Results for crystals that contain phosphorus: bulk modulus and longitudinal speed of sound

The table lists 9 crystals that contain phosphorus with their bulk modulus and longitudinal speed of sound. We calculated these values with GFN1-xTB, using tblite 0.8.0. The mean atomic mass follows from the composition. It is not an output of the calculations.

```
crystal            mean atomic mass (u)  bulk modulus (GPa)  longitudinal speed of sound (km/s)
Al2AsP (R3m)                       40.0                68.7                                6.02
Al2Ga2SbP3 (Amm2)                  51.0                68.7                                5.53
In4AsP3 (Cm)                       78.4                63.6                                4.38
In2AsP (R3m)                       83.9                60.2                                4.10
B2PN (Amm2)                        16.7               169.2                               10.23
Ga4SbAs2P (I-42m)                  72.7                59.6                                4.50
AlGa4As3P2 (Cm)                    59.3                60.2                                4.91
Al4GaInP6 (C222)                   39.9                70.7                                6.28
B5P4N (R3m)                        19.2               184.8                               10.99
```

We observe an inverse trend between the longitudinal speed of sound and the mean atomic mass. Exceptions may occur. The trend does not hold for B5P4N and B2PN. B5P4N has a longitudinal speed of sound of 10.99 km/s, which is higher than the 10.23 km/s of B2PN. Its mean atomic mass of 19.2 u is still higher than the 16.7 u of B2PN.